The densities of crystals of space group Pm that contain carbon

Below, the densities of 9 crystals of space group Pm that contain carbon are shown. These values were obtained from r2SCAN calculations in VASP. The mean atomic mass was not calculated here. It is given by the chemical formula alone.

| crystal | mean atomic mass (u) | density (g/cm³) |
|---|---|---|
| Ta2WCN2 | 97.63 | 14.27 |
| GaIn3Tl4C6 | 93.13 | 8.70 |
| Zr3Hf3C2N4 | 74.10 | 10.16 |
| Nb2WCN2 | 68.28 | 9.98 |
| Ga5In3C6 | 54.65 | 6.25 |
| V2WCN2 | 54.29 | 9.02 |
| GeC | 42.32 | 5.61 |
| Si5Ge3C4 | 33.86 | 4.13 |
| Si8GeC7 | 23.84 | 3.48 |

- The density ranges from 3.48 g/cm³ for Si8GeC7 to 14.27 g/cm³ for Ta2WCN2.
- Crystals with a higher density mostly have a higher mean atomic mass as well. This is a tendency, not a strict rule.
- Against this tendency, the mean atomic mass of Nb2WCN2 (68.28 u) is lower than that of GaIn3Tl4C6 (93.13 u), although Nb2WCN2 has a higher density (9.98 g/cm³ against 8.70 g/cm³).
- Heavier atoms are found in GaIn3Tl4C6 than in Nb2WCN2. Even so, GaIn3Tl4C6 is less dense. Density is the mean atomic mass divided by the volume per atom, and the volume per atom of GaIn3Tl4C6 is 17.78 Å³, against 11.36 Å³ for Nb2WCN2. The larger volume is the reason.
- The crystals that contain germanium number 3. A mean density of 4.41 g/cm³ is found for them, against 9.73 g/cm³ for the rest.
- Down one group, with all else kept, the density rises step by step: V2WCN2 9.02 g/cm³, Nb2WCN2 9.98 g/cm³, Ta2WCN2 14.27 g/cm³.